Comparing crystals of four elements by Poisson's ratio, density and Young's modulus

Below you will find 8 crystals of four elements. Their Poisson's ratio, density and Young's modulus were calculated with PBE, and VASP was the program used.

```
crystal           Poisson's ratio  density (g/cm³)  Young's modulus (GPa)
WMoSiN (Pmm2)               0.330            10.32                 256.53
Sr2Li2AsP (Pmm2)            0.218             3.47                  68.27
In5Sb2As2P (R3m)            0.336             5.24                  43.45
Y2ScAlN4 (R3m)              0.263             5.14                 254.94
Cd2HgSeS2 (P3m1)            0.355             5.69                  42.62
ScInCdSe4 (P222)            0.316             4.58                  29.36
Hf2TiRuN4 (Pmmm)            0.333            10.76                 271.96
Na3LiBrCl3 (R3m)            0.394             1.87                  11.13
```

Next, compare Young's modulus and density. In this table, a higher Young's modulus usually goes along with a higher density. Looking closely, Sr2Li2AsP and Cd2HgSeS2 do not fit the pattern. The Young's modulus is 68.27 GPa for Sr2Li2AsP and 42.62 GPa for Cd2HgSeS2, while the density is 3.47 g/cm³ for Sr2Li2AsP and 5.69 g/cm³ for Cd2HgSeS2, so the density of Sr2Li2AsP is lower. Looking down the column, Hf2TiRuN4 has the highest density in the table (10.76 g/cm³), while Na3LiBrCl3 has the lowest (1.87 g/cm³).